# Calculated values of change in volume per atom and distance to the site's neighbours for point defects in crystals that contain sulfur

This table gives the change in volume per atom and distance to the site's neighbours of 14 point defects in crystals that contain sulfur. All values were calculated with MACE-MPA-0+D3(BJ) using MACE.

```
crystal	crystal structure	defect	change in volume (%)	mean distance to neighbours (Å)
SnSeS	P3m1	Te-doped, cell of 36 atoms	1.643	2.866
CuInS2	P6_3/mmc	Ni-doped, cell of 32 atoms	-0.191	2.076
Sn4Se3S5	Pm	12.5% Nb	-1.383	2.543
KYS2	R-3m	7.14% As	1.220	2.836
Zn2CdTeS2	P3m1	Cl-doped, cell of 36 atoms	1.452	2.750
InS	R3m	Bi-doped, cell of 28 atoms	2.671	2.843
Zn2CdHgSe2S2	Pm	In-doped, cell of 32 atoms	-0.315	2.541
Al4Te2SeS	P3m1	Zn-doped, cell of 32 atoms	0.335	2.511
CdS	zinc blende	12.5% I	4.665	2.927
MoSeS	R3m	25% Cl	1.620	2.524
GaS	R-3m	7.14% Al	-0.370	2.345
CdHgS2	Cm	8.33% Cl	0.581	2.795
ScAgP2S6	P-31c	La-doped, cell of 40 atoms	3.088	2.854
Bi2S2O	P4/nmm	12.5% P	-0.160	2.512
```

In general, the distance to the site's neighbours is larger where the change in volume per atom is larger, though not in every case. This does not hold for Zn-doped Al4Te2SeS and Sn4Se3S5 with 12.5% Nb. Although the change in volume per atom of Zn-doped Al4Te2SeS is larger (0.335 % compared with -1.383 %), its distance to the site's neighbours of 2.511 Å is smaller than the 2.543 Å of Sn4Se3S5 with 12.5% Nb.

I also find the tendency broken for MoSeS with 25% Cl and CdHgS2 with 8.33% Cl. Here MoSeS with 25% Cl has a change in volume per atom of 1.620 % and CdHgS2 with 8.33% Cl one of 0.581 %, so the change in volume per atom of MoSeS with 25% Cl is larger, but the distance to the site's neighbours of MoSeS with 25% Cl is smaller, at 2.524 Å against 2.795 Å. In this set, the change in volume per atom is largest for CdS with 12.5% I and smallest for Sn4Se3S5 with 12.5% Nb.